Below are the effective electron mass and band gap for 9 crystals that contain aluminium, calculated with LDA as implemented in SIESTA 5.4.2. The mean atomic mass in the table is not a calculated result but follows directly from the formula. One thing to bear in mind is that LDA usually gives band gaps that are smaller than measured.

```
crystal      structure  mean atomic mass (u)  electron mass (mₑ)  band gap (eV)
AlInAsP             Pm                    62                0.11           1.01
ScAl2GaN4           Cm                    28                0.31           3.26
AlCd2AgSe4       I-42m                    84                0.09           0.81
Al2TeSe          P-6m2                    65                0.55           0.66
AlIn2AsP2           Cm                    66                0.08           1.00
Al4C3             R-3m                    21                0.35           1.27
Y2AlGa2InN6         P1                    45                0.43           2.44
AlGa2SbAs2       I-4m2                    73                0.03           0.34
AlInCu2O4         C2/m                    42                0.51           1.09
```

As a rough rule in this table, the mean atomic mass is lower for crystals whose band gap is larger, although not every pair follows it. The trend breaks for ScAl2GaN4 relative to Al4C3, where a larger band gap (3.26 eV rather than 1.27 eV) comes with a mean atomic mass that is higher, namely 28 u rather than 21 u.